Calculated minimum direct gap and mean nearest-neighbour distance are tabulated for 12 films with (100) faces. Calculations were done with PBEsol in GPAW.

| crystal | crystal structure | film | minimum direct gap (eV) | mean nearest-neighbour distance (Å) |
|---|---|---|---|---|
| NaZnP(100) | P4/nmm | 12.0 Å | 0.757 | 2.5843 |
| CsCuO(100) | Cmcm | 8.9 Å | 0.759 | 2.2194 |
| Al2InSbAs2(100) | Imm2 | 8.4 Å | 1.064 | 2.5096 |
| Na2CdSnTe4(100) | I-42m | 8.2 Å | 1.088 | 2.9020 |
| Zn2HgSe3(100) | Imm2 | 8.2 Å | 1.315 | 2.4318 |
| NaLiGa2Te4(100) | I-4 | 13.5 Å | 1.514 | 2.6542 |
| Al5As3P2(100) | Imm2 | 4.0 Å | 2.041 | 2.3385 |
| TiO2(100) | rutile | 6.9 Å | 2.153 | 1.8715 |
| NaGeNO(100) | Pca2_1 | 5.6 Å | 2.218 | 1.8686 |
| NaNO2(100) | Imm2 | 5.3 Å | 2.367 | 1.5473 |
| LaTaSi2O8(100) | I-4m2 | 10.3 Å | 3.095 | 1.7388 |
| TaAlO4(100) | C2/m | 17.4 Å | 3.831 | 1.8681 |

A larger minimum direct gap mostly goes with a smaller mean nearest-neighbour distance here. Compare NaLiGa2Te4(100) (minimum direct gap 1.514 eV, mean nearest-neighbour distance 2.6542 Å) with CsCuO(100) (minimum direct gap 0.759 eV, mean nearest-neighbour distance 2.2194 Å). NaLiGa2Te4(100) has the larger minimum direct gap, yet the larger mean nearest-neighbour distance. Of all entries, Na2CdSnTe4(100) has the largest mean nearest-neighbour distance (2.9020 Å) and NaNO2(100) the smallest (1.5473 Å).